## Distance to the site's neighbours, substitution energy, density of states near the Fermi level and change in volume per atom for point defects in crystals that contain lithium

For each of 8 point defects in crystals that contain lithium, the distance to the site's neighbours, substitution energy, density of states near the Fermi level and change in volume per atom were calculated using r2SCAN as implemented in VASP, and the results are collected in the following table.

```
crystal	crystal structure	defect	mean distance to neighbours (Å)	substitution energy (eV)	DOS within 0.4 eV of the Fermi level (states/eV per atom)	change in volume (%)
LiGa3	Cu3Au type	Zr-doped, cell of 32 atoms	2.903	-1.1	0.331	0.5
Li2AgSn	F-43m	Au-doped, cell of 32 atoms	2.812	-0.7	0.250	-0.3
Li2InNi	F-43m	Au-doped, cell of 32 atoms	2.648	-0.6	0.434	0.0
Li2GaIr	F-43m	Si-doped, cell of 32 atoms	2.501	-0.6	0.288	-0.6
Li2CdAu	Heusler	Ga-doped, cell of 32 atoms	2.664	0.1	0.284	-0.8
LiMgSb	half-Heusler	Bi-doped, cell of 24 atoms	2.776	0.4	0.168	0.9
LiBeCuIr	F-43m	Ag-doped, cell of 32 atoms	2.459	0.5	0.248	1.7
Li2CuP	P6_3/mmc	Cd-doped, cell of 32 atoms	2.736	2.1	0.082	1.6
```

The values of density of states near the Fermi level span the interval between 0.082 states/eV per atom, for Cd-doped Li2CuP, and 0.434 states/eV per atom, for Au-doped Li2InNi. There is a general tendency for the density of states near the Fermi level to decrease as the substitution energy increases. Au-doped Li2InNi and Au-doped Li2AgSn provide a counterexample. The substitution energy of Au-doped Li2InNi is higher (−0.6 eV against −0.7 eV), but the density of states near the Fermi level of Au-doped Li2InNi is higher (0.434 states/eV per atom against 0.250 states/eV per atom). Only neutral defects were treated, with the pure elements taken as the source and sink of exchanged atoms.